### Calculated minimum direct gap, mean nearest-neighbour distance, minimum optical phonon frequency and maximum zone-centre phonon frequency without LO shift for crystals that contain aluminium

The table below lists the minimum direct gap, mean nearest-neighbour distance, minimum optical phonon frequency and maximum zone-centre phonon frequency without LO shift of 9 crystals that contain aluminium, all calculated with r2SCAN in VASP.

| crystal | structure | minimum direct gap (eV) | mean nearest-neighbour distance (Å) | min. optical phonon at Γ (cm⁻¹) | max. phonon at Γ, no LO shift (cm⁻¹) |
|---|---|---|---|---|---|
| AlGa2Sb3 | Imm2 | 0.855 | 2.660 | 59.55 | 318.1 |
| AlGaIn2Sb3As | Cm | 0.383 | 2.608 | 41.18 | 326.9 |
| Al4SbP3 | P-43m | 0.868 | 2.426 | 109.93 | 413.7 |
| AlInSbP | R3m | 0.512 | 2.490 | 55.12 | 415.2 |
| Al2InBiP2 | Cm | 0.925 | 2.457 | 58.07 | 433.1 |
| GaAlN2 | P4/mmm | 2.905 | 2.067 | 237.18 | 674.7 |
| YScAl2N4 | P2/m | 1.096 | 2.147 | 118.44 | 697.3 |
| ScAl2GaN4 | P2/m | 2.282 | 2.065 | 157.38 | 741.6 |
| RbAlC2O6 | R-3 | 5.569 | 1.505 | 92.12 | 1454.1 |

There is a general tendency for the minimum direct gap to be smaller where the mean nearest-neighbour distance is larger. A counterexample is AlGa2Sb3, whose mean nearest-neighbour distance (2.660 Å) is larger than that of AlGaIn2Sb3As (2.608 Å) but whose minimum direct gap (0.855 eV) is larger than the value for AlGaIn2Sb3As (0.383 eV). The minimum direct gap is largest for RbAlC2O6 (5.569 eV) and smallest for AlGaIn2Sb3As (0.383 eV). Averaged over the 4 crystals that contain antimony, the minimum direct gap is 0.654 eV, whereas the remaining crystals average 2.555 eV.